**Crystals that contain copper: maximum atomic spin moment, mean nearest-neighbour distance, density and degree of spin polarisation near the Fermi level**

The maximum atomic spin moment, mean nearest-neighbour distance, density and degree of spin polarisation near the Fermi level given here for 7 crystals that contain copper are computed values. They come from PBEsol calculations carried out with VASP 6.6.1.

```
crystal            max. spin moment of an atom (μB)  mean nearest-neighbour distance (Å)  density (g/cm³)  degree of spin polarisation (%)
Co7Cu (P4/mmm)                                 1.65                               2.4442            9.422                             73.9
TiCu4Mo (F-43m)                                0.25                               2.5189            8.629                              3.3
HfCo2Cu (P3m1)                                 1.70                               2.4928           11.191                             43.5
InFeCuMo (P4mm)                                2.16                               2.5311            9.417                             10.4
NiCuRh (P3m1)                                  0.62                               2.5028           10.399                             27.2
CoCu3 (P-6m2)                                  1.51                               2.4844            9.332                             46.9
FeCo3Cu3W (P-4m2)                              2.79                               2.4976           11.114                             39.1
```

The degree of spin polarisation near the Fermi level generally decreases with increasing mean nearest-neighbour distance. This holds for most, though not necessarily all, of the crystals. InFeCuMo and TiCu4Mo run against this trend. InFeCuMo has the larger mean nearest-neighbour distance (2.5311 Å against 2.5189 Å). Yet its degree of spin polarisation near the Fermi level is higher, at 10.4 % against 3.3 %. The mean nearest-neighbour distance of InFeCuMo is the largest in this set, at 2.5311 Å. At the other end, Co7Cu has a mean nearest-neighbour distance of 2.4442 Å.